## Calculated values: ionisation energy, band gap and electron affinity of films that contain oxygen

For 8 films that contain oxygen, the table gives the ionisation energy, band gap and electron affinity as calculated with PBEsol in VASP 6.6.1. All crystal structures were relaxed beforehand with r2SCAN.

```
crystal          crystal structure    film  ionisation energy (eV)  band gap (eV)  electron affinity (eV)
Y2ScAlO6(11-20)              P-6m2   7.1 Å                   5.119          3.209                   1.910
MgO(11-20)                wurtzite   5.0 Å                   5.353          2.767                   2.586
BaZrO3(100)                 I4/mcm  11.9 Å                   5.982          3.515                   2.467
LiTaO3(11-20)                  R3c  10.4 Å                   6.840          3.513                   3.328
PbSbAsO6(11-20)               P312   7.8 Å                   7.186          2.601                   4.585
HfSnO4(100)                   Cmmm   6.7 Å                   7.719          1.804                   5.915
SiGeO4(100)                   Cmmm   9.2 Å                   7.798          2.667                   5.131
HfGeO4(100)                   Cmmm   6.5 Å                   8.051          1.761                   6.290
```

Crystals with a larger electron affinity tend to have a higher ionisation energy. One exception is MgO(11-20), whose electron affinity (2.586 eV) is larger than that of BaZrO3(100) (2.467 eV) while its ionisation energy (5.353 eV) is lower than that of BaZrO3(100) (5.982 eV). The electron affinity is largest for HfGeO4(100) (6.290 eV) and smallest for Y2ScAlO6(11-20) (1.910 eV).